Calculated elastic constant C13, transverse speed of sound, elastic constant C33 and density for crystals that contain magnesium

The table lists elastic constant C13, transverse speed of sound, elastic constant C33 and density for 14 crystals that contain magnesium. All values are calculated with PBEsol+D3 in SIESTA.

```
crystal     structure  C13 (GPa)  transverse speed of sound (km/s)  C33 (GPa)  density (g/cm³)
MgBe2As2        P-3m1      24.14                              3.17      151.2             4.16
MgCdTe2           R3m      30.22                              1.55       61.5             4.87
MgGaInSe4         R3m      35.65                              1.47       74.6             4.94
SrMgSe2          R-3m      36.63                              2.69       98.6             4.58
Mg2HgTe2Se      I-4m2      39.16                              1.42       42.1             5.22
MgCdSe2           R3m      39.47                              1.73       76.5             4.54
Mg4TeS3          P3m1      39.87                              2.31       74.6             2.69
Mg3Te2S         I-4m2      43.29                              1.91       48.6             3.47
MgBe2P2         P-3m1      43.81                              5.01      199.3             2.51
MgCdS2            R3m      45.58                              2.15       91.7             3.55
MgGeN2           R-3m      47.11                              5.40      431.1             5.46
MgCd3Se2S2       P3m1      50.76                              1.63       93.5             4.83
MgGeN2           P3m1      60.87                              3.91      279.5             4.30
MgBe2N2         P-3m1      79.01                              7.84      456.5             3.11
```

Where elastic constant C33 is higher, transverse speed of sound is mostly higher as well. An exception is MgCd3Se2S2: its elastic constant C33 is higher than that of Mg4TeS3 (93.5 GPa against 74.6 GPa), yet its transverse speed of sound is lower (1.63 km/s against 2.31 km/s). The tendency also fails for MgGaInSe4 and Mg3Te2S: with a higher elastic constant C33 than Mg3Te2S (74.6 GPa against 48.6 GPa), MgGaInSe4 still has a lower transverse speed of sound (1.47 km/s against 1.91 km/s).